### Formation energy, volume per atom and elastic constant C12 of crystals of space group I-4m2

Each row gives formation energy, volume per atom and elastic constant C12 for one of 9 crystals of space group I-4m2. The values come from PBEsol calculations in the unnamed code.

```
crystal     formation energy (eV/atom)  volume per atom (Å³)  C12 (GPa)
SiC                               0.39                  10.5       24.5
TiAgRu2                           0.06                  14.4      211.6
SiGe9                             0.01                  22.5       19.7
PdSiGe                           -0.02                  16.8      126.8
Ga2AgAsSe2                       -0.36                  23.8       31.0
Zn3Te2Se                         -0.47                  26.0       25.8
SrNiAgAs2                        -0.49                  19.1       51.9
Cd5TeSe2S2                       -0.55                  27.8       33.4
Cd5Se2S3                         -0.61                  26.0       36.1
```

We find no clear trend of the volume per atom with the elastic constant C12 in this set. Averaged over the 4 crystals that contain selenium, the elastic constant C12 is 31.6 GPa. Over the remaining crystals it is 86.9 GPa.